Crystals of space group P3m1 that contain nitrogen: density of states near the Fermi level and volume per atom

For 9 crystals of space group P3m1 that contain nitrogen we calculated the density of states near the Fermi level and volume per atom with LDA, using CP2K 2026.2. The results are collected in the table below. The column for mean atomic mass requires no calculation, since it is fixed by the formula of each crystal.

```
crystal    DOS within 0.2 eV of the Fermi level (states/eV per atom)  volume per atom (Å³)  mean atomic mass (u)
In3AsPN                                                         0.12                22.288                 77.39
AlGa3AsN3                                                       0.11                13.379                 44.14
Ga2InBiN2                                                       0.20                17.953                 81.88
B3SbAs2N2                                                       0.16                12.453                 41.51
Ga3InAsN3                                                       0.12                14.628                 55.12
Ga4AsN3                                                         0.15                13.529                 49.48
Ga2BSbN2                                                        0.15                13.484                 50.01
GaBSbN                                                          0.32                15.788                 54.08
AlIn3PN3                                                        0.09                15.971                 55.55
```

A higher mean atomic mass is, on the whole, accompanied by a larger volume per atom. This tendency is not without exceptions. Ga2InBiN2 has a higher mean atomic mass than In3AsPN (81.88 u against 77.39 u), yet its volume per atom is smaller (17.953 Å³ against 22.288 Å³).